# Table of volume per atom and density for crystals of space group C2/m that contain oxygen

For 8 crystals of space group C2/m that contain oxygen, the volume per atom and density were calculated with SevenNet-0, using SevenNet, and are collected in the table below. The mean atomic mass is simply worked out from the formula, not obtained from the calculations.

| crystal | volume per atom (Å³) | density (g/cm³) | mean atomic mass (u) |
|---|---|---|---|
| SiPb3O8 | 12.806 | 8.403 | 65 |
| Hf3GeO8 | 11.975 | 8.506 | 61 |
| TiTa2NbO8 | 11.849 | 7.365 | 53 |
| SiSn3O8 | 11.334 | 6.254 | 43 |
| MgSnO3 | 12.752 | 4.974 | 38 |
| HfSi3O8 | 9.096 | 5.944 | 33 |
| SiGe3O8 | 9.288 | 5.572 | 31 |
| Si6GeSnO16 | 8.786 | 4.849 | 26 |

The largest volume per atom belongs to SiPb3O8, at 12.806 Å³. The smallest volume per atom belongs to Si6GeSnO16, at 8.786 Å³. There is a general trend in the table. When the volume per atom is larger, the mean atomic mass is in most cases higher as well. The trend does not hold for MgSnO3 and TiTa2NbO8. Although MgSnO3 has the larger volume per atom, 12.752 Å³ compared with 11.849 Å³, its mean atomic mass of 38 u is lower than that of TiTa2NbO8, 53 u.